## Calculated values: density, elastic constant C12 and elastic constant C33 of crystals of space group R3m

The table below lists the density, elastic constant C12 and elastic constant C33 of 14 crystals of space group R3m, calculated with PET-OMAD-S in UPET 0.3.1.

```
crystal	density (g/cm³)	C12 (GPa)	C33 (GPa)
Ta4B3	13.722	132.8	355
TaWSiC	12.724	164.4	356
Zr2Ta2SiC3	9.518	115.1	308
TiTaSiC	8.452	118.0	316
AlGa3Bi4	7.007	28.7	71
Ga4InAs2N3	5.951	83.2	213
AlInBiAs	5.899	32.9	84
In4SbP3	5.094	39.8	108
Al2B2Sb3As	4.887	45.0	163
Al3Ga2SbAs4	4.438	37.1	124
Si7Ge3Sn4	4.355	40.4	118
KLaAsCl	3.863	24.7	39
Al8SbAsP6	2.866	53.2	146
K4ZnSbAs	2.581	8.9	33
```

Among these crystals, Ta4B3 shows the highest density (13.722 g/cm³), while K4ZnSbAs shows the lowest (2.581 g/cm³). A higher density tends to go with a higher elastic constant C33, although the relation is not strict.

Compared with Al8SbAsP6, AlGa3Bi4 has a higher density (7.007 g/cm³ versus 2.866 g/cm³) but a lower elastic constant C33 (71 GPa versus 146 GPa), contrary to the general pattern. For the 4 crystals that contain tantalum, the mean density comes to 11.104 g/cm³, whereas the other crystals average 4.694 g/cm³.